Mean nearest-neighbour distance, density, minimum optical phonon frequency and maximum zone-centre phonon frequency without LO shift of crystals of space group Immm

Listed below are 12 crystals of space group Immm together with their mean nearest-neighbour distance, density, minimum optical phonon frequency and maximum zone-centre phonon frequency without LO shift. These quantities were computed at the PBEsol level, and VASP was used for all calculations.

```
crystal    mean nearest-neighbour distance (Å)  density (g/cm³)  min. optical phonon at Γ (cm⁻¹)  max. phonon at Γ, no LO shift (cm⁻¹)
Hf3SiO8                                 1.9092            8.568                            48.94                                 841.7
PdW2B2                                  2.0703           14.698                           123.52                                 803.0
Sn2SN2                                  2.2427            5.868                            33.87                                 715.0
FeW2B2                                  2.0958           14.588                           172.86                                 663.8
Sc4InN5                                 2.2230            5.276                           119.03                                 620.5
Zr2Hf3N5                                2.2351           11.360                           103.56                                 543.7
Ba2PdO3                                 2.2313            6.999                           −82.93                                 539.6
GaIn2N3                                 2.2042            8.163                          −147.79                                 538.4
KNi2Sb2P2                               2.4536            4.966                            60.58                                 426.7
K2PtS2                                  2.7075            4.739                            87.83                                 351.4
KNa2Cl3                                 2.8197            2.130                            72.05                                 214.7
Ca2CdPd2                                2.8109            6.102                            72.93                                 209.8
```

A tendency for the density to be lower in crystals whose mean nearest-neighbour distance is larger can be seen in the table. A deviation is observed for FeW2B2 compared with Hf3SiO8. Its mean nearest-neighbour distance is larger (2.0958 Å against 1.9092 Å), but its density (14.588 g/cm³) is higher than that of Hf3SiO8 (8.568 g/cm³). Another deviation is observed for Zr2Hf3N5, whose mean nearest-neighbour distance is larger than that of Sc4InN5 (2.2351 Å versus 2.2230 Å). Nevertheless, the density obtained for Zr2Hf3N5, 11.360 g/cm³, is higher than the 5.276 g/cm³ found for Sc4InN5. The 3 crystals that contain potassium have a mean density of 3.945 g/cm³, compared with 9.069 g/cm³ for the others. The lowest density is obtained for KNa2Cl3, with 2.130 g/cm³, and the highest for PdW2B2, with 14.698 g/cm³. For Sc4InN5 and Zr2Hf3N5, the mean nearest-neighbour distance is practically identical, at 2.2230 Å and 2.2351 Å, whereas the density differs markedly, at 5.276 g/cm³ and 11.360 g/cm³. In the table, negative frequencies denote imaginary modes, and any such mode shows that the structure is unstable in the form considered.